The table lists the mean nearest-neighbour distance and formation energy of 15 crystals that contain aluminium, calculated with PET-OMat-S in UPET.

```
crystal        structure  mean nearest-neighbour distance (Å)  formation energy (eV/atom)
AlGa2InSb4          P222                               2.9188                        0.04
YAl2Si2            P-3m1                               2.6016                       -0.37
AlRu                R-3m                               2.5856                       -0.35
Al6CoPt5            Cmmm                               2.5809                       -0.88
Al2Ga3Sb4P            Cm                               2.5728                       -0.18
Al3GaSb3P            R3m                               2.5383                       -0.21
AlCo3         Cu3Au type                               2.5258                       -0.18
Al2In2As3P            Pm                               2.4899                       -0.36
Al2In2SbP3          Amm2                               2.4887                       -0.29
Ta3AlCo8             R3m                               2.4740                       -0.24
AlGaIn2As2P2          P1                               2.4575                       -0.33
AlGaAsP               C2                               2.4175                       -0.46
Al2GaP3               Cm                               2.3831                       -0.56
AlWC2              P-6m2                               2.0341                        0.24
AlGa2In3N6          P3m1                               2.0124                       -0.31
```

We find no clear link between the formation energy and the mean nearest-neighbour distance in this set. AlGa2In3N6 marks the lower end of the mean nearest-neighbour distance values with 2.0124 Å, and AlGa2InSb4 the upper end with 2.9188 Å.